# The density, mean nearest-neighbour distance and effective electron mass of crystals of four elements

This table covers 12 crystals of four elements. Their density, mean nearest-neighbour distance and effective electron mass were obtained from calculations with r2SCAN in VASP. The mean atomic mass is given by the composition alone and requires no calculation of the crystal.

```
crystal	mean atomic mass (u)	density (g/cm³)	mean nearest-neighbour distance (Å)	electron mass (mₑ)
K2MgC2O6 (R-3m)	20	2.8	1.627	1.1
Na2ZnSiO4 (Pc)	25	3.4	1.834	0.4
Sc2TaNbO8 (P1)	41	5.8	1.944	3.4
Sc2AlInO6 (Cm)	33	4.7	1.979	0.5
LaYAl2O6 (P4/mmm)	38	6.0	2.010	0.5
La2YAl3O9 (P-3m1)	39	6.2	2.025	0.5
YGa2InN4 (I-4)	50	6.0	2.028	0.2
TiSnPb2O6 (P4/mmm)	68	8.7	2.140	0.3
Al2GaBiAs2 (I-4m2)	80	5.2	2.524	0.1
K3NaAg8S6 (Cm)	66	4.9	2.648	0.2
Rb2CuSbCl6 (Fm-3m)	57	3.5	2.731	0.4
Cs2Sn2BrCl5 (I4/mmm)	76	3.6	3.024	0.2
```

The mean nearest-neighbour distance ranges from 1.627 Å for K2MgC2O6 to 3.024 Å for Cs2Sn2BrCl5. Crystals with a higher mean atomic mass generally have a larger mean nearest-neighbour distance as well.

One departure from the trend concerns Sc2TaNbO8 and LaYAl2O6. The mean atomic mass is 41 u for Sc2TaNbO8 and 38 u for LaYAl2O6, while the mean nearest-neighbour distance is 1.944 Å and 2.010 Å respectively, so the mean nearest-neighbour distance of Sc2TaNbO8 is smaller. Another counterexample is TiSnPb2O6, whose mean atomic mass is higher than that of Rb2CuSbCl6 (68 u against 57 u), while its mean nearest-neighbour distance, at 2.140 Å, is smaller than the 2.731 Å of Rb2CuSbCl6.